## Calculated surface energy and mean nearest-neighbour distance for films with (010) faces that contain molybdenum

Here we turn to 20 films with (010) faces that contain molybdenum. Their surface energy and mean nearest-neighbour distance, as calculated with SevenNet-l3i5 in SevenNet, are listed in the table that follows.

```json
[
  {"crystal": "HfMo(010)", "crystal structure": "Cmmm", "film": "12.3 Å", "surface energy (J/m²)": 1.115, "mean nearest-neighbour distance (Å)": 2.7812},
  {"crystal": "TaNbW2Mo2(010)", "crystal structure": "Amm2", "film": "6.8 Å", "surface energy (J/m²)": 2.401, "mean nearest-neighbour distance (Å)": 2.7243},
  {"crystal": "ZrTaMo(010)", "crystal structure": "Cmmm", "film": "6.9 Å", "surface energy (J/m²)": 1.538, "mean nearest-neighbour distance (Å)": 2.7115},
  {"crystal": "TaMo4(010)", "crystal structure": "Fmmm", "film": "6.8 Å", "surface energy (J/m²)": 2.276, "mean nearest-neighbour distance (Å)": 2.6973},
  {"crystal": "TiMo(010)", "crystal structure": "Cmmm", "film": "6.9 Å", "surface energy (J/m²)": 1.817, "mean nearest-neighbour distance (Å)": 2.6920},
  {"crystal": "W3Mo(010)", "crystal structure": "Immm", "film": "8.9 Å", "surface energy (J/m²)": 2.952, "mean nearest-neighbour distance (Å)": 2.6913},
  {"crystal": "W3Mo2(010)", "crystal structure": "Fmmm", "film": "6.7 Å", "surface energy (J/m²)": 2.826, "mean nearest-neighbour distance (Å)": 2.6653},
  {"crystal": "AlMo3(010)", "crystal structure": "Immm", "film": "6.6 Å", "surface energy (J/m²)": 2.299, "mean nearest-neighbour distance (Å)": 2.6651},
  {"crystal": "Al2Mo(010)", "crystal structure": "Cmmm", "film": "12.1 Å", "surface energy (J/m²)": 1.999, "mean nearest-neighbour distance (Å)": 2.6475},
  {"crystal": "NbW2Mo2(010)", "crystal structure": "Cm", "film": "4.5 Å", "surface energy (J/m²)": 2.669, "mean nearest-neighbour distance (Å)": 2.5993},
  {"crystal": "WMoSi4(010)", "crystal structure": "Cmmm", "film": "3.9 Å", "surface energy (J/m²)": 1.208, "mean nearest-neighbour distance (Å)": 2.5682},
  {"crystal": "W2MoSi4Ge2(010)", "crystal structure": "Imm2", "film": "14.7 Å", "surface energy (J/m²)": 2.141, "mean nearest-neighbour distance (Å)": 2.5662},
  {"crystal": "WMo3Si8(010)", "crystal structure": "Immm", "film": "3.9 Å", "surface energy (J/m²)": 1.224, "mean nearest-neighbour distance (Å)": 2.5592},
  {"crystal": "Al6FeMo(010)", "crystal structure": "C2/m", "film": "9.1 Å", "surface energy (J/m²)": 1.500, "mean nearest-neighbour distance (Å)": 2.5552},
  {"crystal": "TiMoP2(010)", "crystal structure": "Imm2", "film": "4.9 Å", "surface energy (J/m²)": 2.070, "mean nearest-neighbour distance (Å)": 2.4118},
  {"crystal": "MoP2(010)", "crystal structure": "Cmc2_1", "film": "11.1 Å", "surface energy (J/m²)": 0.755, "mean nearest-neighbour distance (Å)": 2.2816},
  {"crystal": "Mo2C(010)", "crystal structure": "Pbcn", "film": "12.1 Å", "surface energy (J/m²)": 3.189, "mean nearest-neighbour distance (Å)": 2.0697},
  {"crystal": "Ta2MoCN2(010)", "crystal structure": "Amm2", "film": "9.1 Å", "surface energy (J/m²)": 2.580, "mean nearest-neighbour distance (Å)": 2.0299},
  {"crystal": "CrW2MoN4(010)", "crystal structure": "Cm", "film": "4.2 Å", "surface energy (J/m²)": 1.720, "mean nearest-neighbour distance (Å)": 1.9961},
  {"crystal": "MoSi2C3(010)", "crystal structure": "Imm2", "film": "14.4 Å", "surface energy (J/m²)": 1.718, "mean nearest-neighbour distance (Å)": 1.8824}
]
```

Of the crystals in the table, Mo2C(010) has the highest surface energy, 3.189 J/m², and MoP2(010) the lowest, 0.755 J/m². The surface energy does not appear to follow the mean nearest-neighbour distance in any clear way across this table. Among the crystals, 3 contain carbon. Their surface energy averages 2.496 J/m², and that of the others averages 1.912 J/m².